### Density, volume per atom and band gap in a set of crystals that contain yttrium

The table below lists the density, volume per atom and band gap of 11 crystals that contain yttrium, all of which were calculated with PBEsol in VASP 6.6.1.

| crystal | structure | density (g/cm³) | volume per atom (Å³) | band gap (eV) |
|---|---|---|---|---|
| YAl4In3O12 | R3 | 5.66 | 10.76 | 2.80 |
| YHO2 | Pmn2_1 | 4.50 | 11.24 | 4.97 |
| YScAlN3 | C2/c | 4.90 | 11.45 | 0.46 |
| YBiH2O4 | Pm | 6.51 | 11.60 | 2.62 |
| YAl2BN4 | Pm | 3.63 | 11.99 | 1.96 |
| YGaInN3 | Imm2 | 7.16 | 12.20 | 0.70 |
| YSc2N3 | C2/m | 5.00 | 12.24 | 0.00 |
| Y2ScGaO6 | R3 | 5.20 | 12.41 | 4.15 |
| Y3ZrN4 | Cmmm | 6.36 | 13.51 | 0.00 |
| Sr2YSbO6 | Fm-3m | 5.61 | 14.26 | 3.71 |
| RbY2AgF8 | P2_1/m | 4.67 | 15.50 | 2.74 |

For these crystals, the band gap and the density vary without any clear connection to each other. Of all the crystals in the table, YGaInN3 has the highest density at 7.16 g/cm³, while YAl2BN4 has the lowest density at 3.63 g/cm³.